## Calculated electron affinity, ionisation energy and band gap for single layers

Calculated quantities: electron affinity, ionisation energy and band gap. Set: 9 single layers. Method: revTPSS. Program: VASP 6.6.1. The geometries are those obtained from an earlier relaxation with r2SCAN.

| crystal | electron affinity (eV) | ionisation energy (eV) | band gap (eV) |
|---|---|---|---|
| CaMg2Cl6 | 2.5 | 8.32 | 5.84 |
| YCl3 | 3.2 | 8.47 | 5.28 |
| CaMg4ZnCl12 | 3.0 | 8.15 | 5.18 |
| CdMoSeO6 | 5.0 | 8.49 | 3.52 |
| Al2TeSe | 3.3 | 5.36 | 2.06 |
| AlTe | 3.1 | 5.16 | 2.04 |
| Zn3CoBr8 | 5.4 | 6.62 | 1.23 |
| Sc4Te3Se3 | 4.9 | 5.50 | 0.57 |
| Zr4TeSe3S4 | 5.3 | 5.65 | 0.39 |

The largest value of electron affinity is found for Zn3CoBr8, the smallest for CaMg2Cl6. The two values are 5.4 eV and 2.5 eV. In general, where the electron affinity is larger, the band gap is smaller. The tendency does not hold for CdMoSeO6 compared with AlTe. Although the electron affinity of CdMoSeO6 is larger (5.0 eV against 3.1 eV), its band gap, 3.52 eV, is larger than the 2.04 eV of AlTe. For the subset of 3 crystals that contain chlorine, the average electron affinity is 2.9 eV. The complementary subset averages 4.5 eV.